**Computed volume per atom and density: crystals of the CsCl type**

SevenNet-0 calculations in SevenNet give the volume per atom and density shown below for 6 crystals of the CsCl type.

| crystal | volume per atom (Å³) | density (g/cm³) |
|---|---|---|
| YHg | 26.05 | 9.227 |
| CaLi | 31.31 | 1.247 |
| PdRu | 14.59 | 11.805 |
| MgIn | 23.74 | 4.866 |
| InNi | 15.59 | 9.243 |
| LiMg | 20.18 | 1.286 |

CaLi shows the largest volume per atom here (31.31 Å³), while PdRu shows the smallest (14.59 Å³). Crystals whose volume per atom is larger tend to have a lower density. This does not hold for YHg and LiMg. Although YHg has the larger volume per atom (26.05 Å³ against 20.18 Å³), its density of 9.227 g/cm³ is higher than the 1.286 g/cm³ of LiMg. Despite a larger volume per atom, YHg is denser than LiMg, since its mean atomic mass is 144.75 u compared with 15.62 u for LiMg.